**Table of maximum zone-centre phonon frequency without LO shift, transverse speed of sound and minimum direct gap for crystals of four elements**

In the table, 6 crystals of four elements are listed together with their maximum zone-centre phonon frequency without LO shift, transverse speed of sound and minimum direct gap, obtained from LDA calculations performed in CP2K.

```
crystal,structure,"max. phonon at Γ, no LO shift (cm⁻¹)",transverse speed of sound (km/s),minimum direct gap (eV)
AlIn4AsP4,Imm2,407,2.73,0.67
AlB2AsP2,I-4m2,707,5.19,0.61
Zn3Hg2SeS4,Imm2,317,2.02,0.42
Cd2Sn2AsP3,C2,338,2.47,0.27
Ca6BiSbN2,Fm-3m,436,3.48,0.20
AlGaInAs3,P3m1,367,2.73,0.16
```

When the crystals are compared in pairs, the one with the higher maximum zone-centre phonon frequency without LO shift usually also has the higher transverse speed of sound. Of the crystals listed, AlB2AsP2 has the highest transverse speed of sound, 5.19 km/s, and Zn3Hg2SeS4 has the lowest transverse speed of sound, 2.02 km/s. Whether each of these crystals can be synthesised is not established by such calculations. Some are known only as hypothetical structures.